Calculated density of states near the Fermi level and net spin moment per atom for 7 crystals that contain lanthanum. Method TPSS, program VASP. Before the runs, all structures had been relaxed with PBEsol.

| crystal | DOS within 0.2 eV of the Fermi level (states/eV per atom) | net moment per atom (μB) |
|---|---|---|
| La2TiCoO6 (P4/mmm) | 0.113 | 0.08 |
| La2AlFeO6 (R-3) | 0.465 | 0.10 |
| La2AlRuO6 (P4/mmm) | 0.365 | 0.00 |
| La2CoO4 (I4/mmm) | 0.289 | 0.20 |
| La2ZrCoO6 (P4/mmm) | 0.107 | 0.09 |
| LaFeO3 (cubic perovskite) | 0.502 | 0.52 |
| LaFeO3 (Imma) | 0.513 | 0.60 |

Crystals with a higher density of states near the Fermi level mostly have a larger net spin moment per atom as well. Counterexample: density of states near the Fermi level of La2AlRuO6 is higher than that of La2ZrCoO6 (0.365 states/eV per atom, 0.107 states/eV per atom), yet the net spin moment per atom of La2AlRuO6 is smaller (0.00 μB, 0.09 μB). Range of density of states near the Fermi level: from 0.107 states/eV per atom for La2ZrCoO6 to 0.513 states/eV per atom for LaFeO3 (Imma). 3 crystals contain cobalt. Their mean density of states near the Fermi level is 0.170 states/eV per atom, against 0.461 states/eV per atom for the rest.